**Results for films with (10-10) faces: ionisation energy and band gap**

This memo covers 9 films with (10-10) faces. For each, ionisation energy and band gap were calculated with r2SCAN, using VASP. Structures were not relaxed in these runs. They had been relaxed earlier with LDA.

| crystal | crystal structure | film | ionisation energy (eV) | band gap (eV) |
|---|---|---|---|---|
| GeS2(10-10) | P3_221 | 11.5 Å | 6.4 | 2.297 |
| CdSe(10-10) | – | 11 Å, Se at the surface | 5.8 | 1.629 |
| ZnS(10-10) | P6_3mc | 10.8 Å | 5.3 | 1.591 |
| Cd3TeSe2(10-10) | – | 11 Å, Te at the surface | 5.2 | 1.182 |
| InN(10-10) | wurtzite | 12.2 Å | 5.1 | 0.352 |
| Al5InSb6(10-10) | P31m | 13.1 Å | 5.1 | 1.182 |
| GaAs(10-10) | – | 10 Å, As at the surface | 5.1 | 1.353 |
| GeSn(10-10) | wurtzite | 11.1 Å, H-capped | 4.5 | 0.849 |
| Ga3SbAs2(10-10) | – | 10 Å, Sb at the surface | 4.3 | 0.433 |

The band gap ranges from 0.352 eV for InN(10-10) to 2.297 eV for GeS2(10-10). The trend is positive. Crystals whose band gap is larger usually show a higher ionisation energy. GeSn(10-10) and InN(10-10) go against this. GeSn(10-10) has the larger band gap (0.849 eV against 0.352 eV), yet its ionisation energy is lower: 4.5 eV against 5.1 eV.